Calculated formation energy and band gap on the k-point mesh of crystals that contain hafnium

I calculated the formation energy and band gap on the k-point mesh of 10 crystals that contain hafnium with PBE+U, using VASP, and the values are collected below. Zero stands for any gap under 0.1 eV.

```
crystal             formation energy (eV/atom)  gap on the k-point mesh (eV)
Sr3HfCr2O9 (C2/m)                       -2.999                           0.6
HfVCuO4 (Imma)                          -2.624                           0.7
K2Hf4Cr2O13 (C2/m)                      -3.134                           1.0
CsHfCoO4 (Imm2)                         -2.498                           1.6
Cs2HfMn3F12 (R-3m)                      -3.354                           3.0
HfNiAgF7 (Cmcm)                         -3.002                           3.2
KHfCoF7 (Cmcm)                          -3.445                           3.3
HfTlFeF7 (Cmcm)                         -3.318                           4.2
Rb2HfNi3F12 (R-3m)                      -3.022                           4.6
Li2HfFeF8 (I-4)                         -3.468                           4.7
```

The formation energy and the band gap on the k-point mesh tend to run against each other: a higher formation energy mostly comes with a smaller band gap on the k-point mesh. Rb2HfNi3F12 and Cs2HfMn3F12 go against this. Rb2HfNi3F12 has the higher formation energy of the two (-3.022 eV/atom against -3.354 eV/atom), but its band gap on the k-point mesh of 4.6 eV is larger than the 3.0 eV of Cs2HfMn3F12. I find a further exception in Sr3HfCr2O9 and CsHfCoO4. For Sr3HfCr2O9 I get a formation energy of -2.999 eV/atom and a band gap on the k-point mesh of 0.6 eV, whereas CsHfCoO4, with the higher formation energy of -2.498 eV/atom, has a band gap on the k-point mesh of 1.6 eV, which is larger. For the 4 crystals that contain oxygen, the formation energy averages -2.814 eV/atom, while the others average -3.268 eV/atom.